# Calculated volume per atom, band gap and effective electron mass of crystals that contain potassium

Each row of the table is one of 16 crystals that contain potassium. The columns give the volume per atom, band gap and effective electron mass from r2SCAN calculations. VASP was used for all of them.

```
crystal	structure	volume per atom (Å³)	band gap (eV)	electron mass (mₑ)
K2Sn2Se5	C2/c	30.6	1.3	0.25
KHgS	C2/m	28.3	1.3	0.37
Cs2KInI6	Fm-3m	48.8	1.7	0.37
KAs4BrO6	P6/mmm	18.1	3.5	0.39
K4Br2O	I4/mmm	31.3	1.4	0.41
K2O	rutile	25.7	1.0	0.42
K3SbO4	P-43n	20.6	3.3	0.50
K3MoI6	Fm-3m	45.3	2.1	0.59
K6ZnCdH10	I-42m	18.0	4.1	0.61
KYMgH6	P3m1	10.7	2.3	0.62
KNaBeF4	P6_3	15.0	7.0	0.66
KTeCN	Pbcm	25.9	3.2	0.84
K2TiAg2Te4	P4_2/mcm	33.3	1.0	1.01
CsKTiAg2Te4	Pma2	35.2	1.1	1.05
K3NbSe4	R3c	32.6	2.0	1.10
KTcS4	I4_1/a	28.9	0.7	1.16
```

For these crystals, the band gap and the effective electron mass appear unrelated. The largest effective electron mass in the table is that of KTcS4. The smallest is that of K2Sn2Se5.